### Computed maximum gap near the Fermi level and maximum atomic spin moment for point defects in crystals that contain oxygen

We calculated the maximum gap near the Fermi level and maximum atomic spin moment of 12 point defects in crystals that contain oxygen with DSH in the unnamed plane-wave code. The results are collected in the table. The crystal structures were relaxed beforehand with r2SCAN.

| crystal | crystal structure | defect | max. gap near the Fermi level (eV) | max. spin moment of an atom (μB) |
|---|---|---|---|---|
| LiNbO3 | R3c | Pb-doped, cell of 40 atoms | 3.332 | 0.294 |
| Ag2SO3 | P2_1/c | Bi-doped, cell of 48 atoms | 2.785 | 0.251 |
| TiZnO3 | R3c | Bi-doped, cell of 40 atoms | 1.745 | 0.161 |
| ZrO2 | Pca2_1 | 25% Ca | 2.391 | 0.765 |
| MgAl2O4 | spinel | Ge-doped, cell of 56 atoms | 4.771 | 0.302 |
| WO3 | P6/mmm | Mn-doped, cell of 24 atoms | 0.699 | 2.652 |
| ScTaO4 | P2/c | 12.5% Hf | 5.293 | 0.436 |
| CdSnO3 | R-3 | N-doped, cell of 40 atoms | 3.201 | 0.770 |
| SrSc2O4 | Cmcm | K-doped, cell of 42 atoms | 3.071 | 0.518 |
| GeNi2O4 | spinel | Pb-doped, cell of 28 atoms | 2.735 | 1.820 |
| MgO2 | Pa-3 | Br-doped, cell of 48 atoms | 5.993 | 0.677 |
| InGaZnO4 | R3m | Na-doped, cell of 49 atoms | 2.362 | 0.574 |

Of the crystals listed, Br-doped MgO2 has the largest maximum gap near the Fermi level (5.993 eV) and Mn-doped WO3 the smallest (0.699 eV). Within this set, knowing the maximum atomic spin moment of a crystal says little about its maximum gap near the Fermi level.